A table of band gap, density and Debye temperature for crystals of three elements

For this exercise we took 13 crystals of three elements and calculated their band gap, density and Debye temperature with PBE+D3(BJ), using VASP 6.6.1. The results are in the table. We did not calculate the mean atomic mass. It came straight from the formula of each crystal.

\begin{tabular}{lrrrrr}
\hline
crystal & structure & mean atomic mass (u) & band gap (eV) & density (g/cm³) & elastic Debye temperature (K) \\
\hline
B2PN & Cm & 16.7 & 0.00 & 2.892 & 966.42 \\
SrCaH4 & P4/mmm & 22.0 & 0.23 & 2.509 & 457.67 \\
Mg2PBr & R3m & 39.9 & 0.46 & 2.502 & 239.12 \\
AgAuS & Cmcm & 112.3 & 0.47 & 9.471 & 148.76 \\
CuAgS & Cmcm & 67.8 & 0.51 & 6.453 & 211.91 \\
MgHgS2 & P3m1 & 72.3 & 0.85 & 4.990 & 203.51 \\
Hg3SeS2 & C2 & 124.1 & 0.88 & 8.404 & 147.89 \\
BeSnS2 & Cm & 48.0 & 1.30 & 4.047 & 261.54 \\
SrMgO2 & P4/mmm & 36.0 & 1.84 & 4.279 & 567.70 \\
Sr3MgO4 & Pm-3m & 43.9 & 2.02 & 4.648 & 490.91 \\
MgAgF3 & cubic perovskite & 37.8 & 2.06 & 5.138 & 403.20 \\
LiMgF3 & cubic perovskite & 17.6 & 5.96 & 2.518 & 599.81 \\
KMgF3 & cubic perovskite & 24.1 & 7.18 & 3.104 & 549.90 \\
\hline
\end{tabular}

Looking down the Debye temperature column, we found the largest value for B2PN (966.42 K) and the smallest for Hg3SeS2 (147.89 K). As a rule, a higher mean atomic mass went along with a lower Debye temperature in this table. The rule was a tendency, and it had exceptions. The trend did not hold for every pair. SrMgO2 had the higher mean atomic mass (36.0 u against 22.0 u), yet its Debye temperature (567.70 K) was higher than that of SrCaH4 (457.67 K). We split the table into two groups. The 5 crystals that contain sulfur had a mean Debye temperature of 194.72 K, and the rest had a mean of 534.34 K.